### Computed mean nearest-neighbour distance and lattice parameter c of crystals of space group I-42d that contain sulfur

Each row is one of 8 crystals of space group I-42d that contain sulfur, and the columns give the mean nearest-neighbour distance and lattice parameter c. The numbers are calculated, using MACE-MPA-0+D3(BJ) as implemented in MACE.

| crystal | mean nearest-neighbour distance (Å) | c (Å) |
|---|---|---|
| AlCuS2 | 2.27 | 10.43 |
| SnS2 | 2.42 | 10.40 |
| CuInS2 | 2.35 | 11.12 |
| Lu2MgS4 | 2.58 | 8.23 |
| Ga2GeS | 2.41 | 11.02 |
| AgGaS2 | 2.35 | 10.23 |
| AlAgS2 | 2.33 | 10.03 |
| InAgS2 | 2.50 | 11.15 |

The lattice parameter c is largest for InAgS2 (11.15 Å) and smallest for Lu2MgS4 (8.23 Å). If you look for a relation between the lattice parameter c and the mean nearest-neighbour distance here, you won't find a clear one.